## Substitution energy and density of states near the Fermi level of point defects in crystals that contain nitrogen

A table of 16 point defects in crystals that contain nitrogen is given below, with the substitution energy and density of states near the Fermi level of each. These quantities were computed with r2SCAN, and VASP 6.6.1 was used for the calculations.

| crystal | crystal structure | defect | substitution energy (eV) | DOS within 0.4 eV of the Fermi level (states/eV per atom) |
|---|---|---|---|---|
| MoN | P6_3/mmc | Lu-doped, cell of 32 atoms | -2.13 | 0.38 |
| Zr2CN | P4/mmm | Cl-doped, cell of 32 atoms | 1.64 | 0.29 |
| ZrHfN | Pmn2_1 | C-doped, cell of 24 atoms | 1.92 | 0.42 |
| YSc2N3 | P-3m1 | Hf-doped, cell of 24 atoms | -0.54 | 0.09 |
| Zr4HfN4 | I4/m | Ta-doped, cell of 36 atoms | 0.86 | 0.37 |
| NbN | WC type | Ta-doped, cell of 36 atoms | 0.04 | 0.12 |
| Ti2AlN | P6_3/mmc | Co-doped, cell of 32 atoms | 1.57 | 0.46 |
| WN | WC type | Cd-doped, cell of 36 atoms | 0.44 | 0.37 |
| VRuN | I-4m2 | Se-doped, cell of 30 atoms | 2.91 | 0.73 |
| Hf2CN | P2/m | H-doped, cell of 24 atoms | 3.40 | 0.21 |
| Zr7HfN8 | C2/m | Bi-doped, cell of 32 atoms | 7.68 | 0.33 |
| W2N3 | – | C-doped, sheet, cell of 35 atoms | 2.29 | 0.35 |
| W2MoN3 | R32 | C-doped, cell of 24 atoms | -0.35 | 0.50 |
| ZrTi4N5 | C2/m | Sn-doped, cell of 30 atoms | 6.57 | 0.39 |
| Hf3CN2 | P2/m | B-doped, cell of 24 atoms | 2.32 | 0.22 |
| Ti2N | I4_1/amd | Se-doped, cell of 30 atoms | 4.98 | 0.51 |

A clear link between density of states near the Fermi level and substitution energy is not apparent in this set of crystals. The density of states near the Fermi level ranges from 0.09 states/eV per atom for Hf-doped YSc2N3 to 0.73 states/eV per atom for Se-doped VRuN. The table can be split into the 3 crystals that contain carbon and the rest. The mean density of states near the Fermi level is 0.24 states/eV per atom for the first group and 0.39 states/eV per atom for the second.